Here are 7 crystals of two elements with their Fermi velocity and degree of spin polarisation near the Fermi level, all calculated with PBE in CP2K 2026.2. Before these calculations, LDA serves to relax the crystal structures.

\begin{tabular}{lrr}
\hline
crystal & mean Fermi velocity (×10⁵ m/s) & degree of spin polarisation (\%) \\
\hline
Co2Pd (CdI2 type) & 4.1 & 58.92 \\
FeO (rock salt) & 3.4 & 98.62 \\
MnPt3 (Cu3Au type) & 4.4 & 27.34 \\
Ni2Pt (I4/mmm) & 3.1 & 67.28 \\
MnW3 (R-3m) & 4.6 & 39.89 \\
MnFe3 (P4/mmm) & 2.8 & 40.90 \\
MnIr (P4/mmm) & 5.3 & 15.94 \\
\hline
\end{tabular}

The degree of spin polarisation near the Fermi level is highest for FeO, at 98.62 %, and lowest for MnIr, at 15.94 %. The Fermi velocity and the degree of spin polarisation near the Fermi level mostly run against each other. A higher Fermi velocity usually comes with a lower degree of spin polarisation near the Fermi level. FeO and MnFe3 go against this: FeO has the higher Fermi velocity (3.4 ×10⁵ m/s against 2.8 ×10⁵ m/s), yet its degree of spin polarisation near the Fermi level is higher, 98.62 % against 40.90 %. The crystals that contain manganese (4 of them) have a mean degree of spin polarisation near the Fermi level of 31.02 %, the others one of 74.94 %.